Calculated mean nearest-neighbour distance, Young's modulus, transverse speed of sound and longitudinal speed of sound of crystals that contain gallium

Listed here are 8 crystals that contain gallium with their mean nearest-neighbour distance, Young's modulus, transverse speed of sound and longitudinal speed of sound, calculated with LDA in CP2K.

| crystal | structure | mean nearest-neighbour distance (Å) | Young's modulus (GPa) | transverse speed of sound (km/s) | longitudinal speed of sound (km/s) |
|---|---|---|---|---|---|
| GaInS3 | R32 | 2.46 | 80 | 2.5 | 5.24 |
| Ga4Sb3P | P-43m | 2.48 | 93 | 2.6 | 4.51 |
| Sc2GaInS6 | Cm | 2.38 | 70 | 2.7 | 4.95 |
| Ga2InAs2P | I-4m2 | 2.43 | 102 | 2.8 | 4.91 |
| AlGaIn2N4 | P-42m | 1.97 | 206 | 3.6 | 6.68 |
| GaInSb2 | P-4m2 | 2.68 | 68 | 2.2 | 3.86 |
| GaIn3Sb2As2 | Pmm2 | 2.62 | 66 | 2.1 | 3.92 |
| Ga3AsP2 | P3m1 | 2.35 | 131 | 3.4 | 5.75 |

In general, a higher longitudinal speed of sound goes with a smaller mean nearest-neighbour distance, with some exceptions. For GaInS3 and Sc2GaInS6 the order is not as expected. GaInS3 has a higher longitudinal speed of sound (5.24 km/s against 4.95 km/s) and a larger mean nearest-neighbour distance (2.46 Å against 2.38 Å). At 2.68 Å, the mean nearest-neighbour distance of GaInSb2 is the largest in the set. The mean nearest-neighbour distance of AlGaIn2N4 is the smallest, at 1.97 Å.